### A table of formation energy, Poisson's ratio, Young's modulus and band gap for crystals that contain zirconium

Below are the formation energy, Poisson's ratio, Young's modulus and band gap of 7 crystals that contain zirconium. All values were calculated with LDA in GPAW.

<table>
<tr><th>crystal</th><th>structure</th><th>formation energy (eV/atom)</th><th>Poisson's ratio</th><th>Young's modulus (GPa)</th><th>band gap (eV)</th></tr>
<tr><td>Zr3HfO8</td><td>C222</td><td>−3.82</td><td>0.4048</td><td>112</td><td>4.01</td></tr>
<tr><td>Ba2ZrTiO6</td><td>Fm-3m</td><td>−3.59</td><td>0.2459</td><td>282</td><td>2.36</td></tr>
<tr><td>ZrGeO4</td><td>Cmmm</td><td>−2.84</td><td>0.2934</td><td>296</td><td>1.42</td></tr>
<tr><td>ZrPtGe</td><td>half-Heusler</td><td>−1.05</td><td>0.3224</td><td>178</td><td>1.26</td></tr>
<tr><td>ScZrCo4Si4</td><td>Cmmm</td><td>−0.91</td><td>0.2677</td><td>274</td><td>0.00</td></tr>
<tr><td>ZrVC2</td><td>P4/mmm</td><td>−0.52</td><td>0.2166</td><td>461</td><td>0.00</td></tr>
<tr><td>ZrZnAg2</td><td>Heusler</td><td>−0.15</td><td>0.4085</td><td>76</td><td>0.00</td></tr>
</table>

The Young's modulus and the Poisson's ratio tend to move in opposite directions: a higher Young's modulus usually goes with a lower Poisson's ratio. An exception is ZrGeO4, whose Young's modulus of 296 GPa is higher than that of Ba2ZrTiO6 (282 GPa), while its Poisson's ratio, 0.2934, is higher than that of Ba2ZrTiO6, 0.2459. The highest Young's modulus belongs to ZrVC2, at 461 GPa, while ZrZnAg2 has the lowest, at 76 GPa.